## Formation energy and volume per atom of crystals of space group P3m1 from calculation

The following table reports calculated formation energy and volume per atom for 7 crystals of space group P3m1, obtained with PBEsol in SIESTA 5.4.2.

| crystal | formation energy (eV/atom) | volume per atom (Å³) |
|---|---|---|
| In3As2P | −0.194 | 27.62 |
| VW2Mo3C6 | −0.238 | 10.08 |
| NbW2Mo3C6 | −0.246 | 10.42 |
| TaW2Mo3C6 | −0.257 | 10.41 |
| InCuSeS | −0.344 | 23.29 |
| Zn4SeS3 | −0.754 | 20.39 |
| TiAlCN | −0.929 | 11.01 |

The highest formation energy in the table belongs to In3As2P (−0.194 eV/atom) and the lowest formation energy to TiAlCN (−0.929 eV/atom). No systematic correlation between the volume per atom and the formation energy is apparent in these data. Along the series VW2Mo3C6 −0.238 eV/atom, NbW2Mo3C6 −0.246 eV/atom, TaW2Mo3C6 −0.257 eV/atom, in which a single element is replaced by the next member down its group, the formation energy decreases at every step.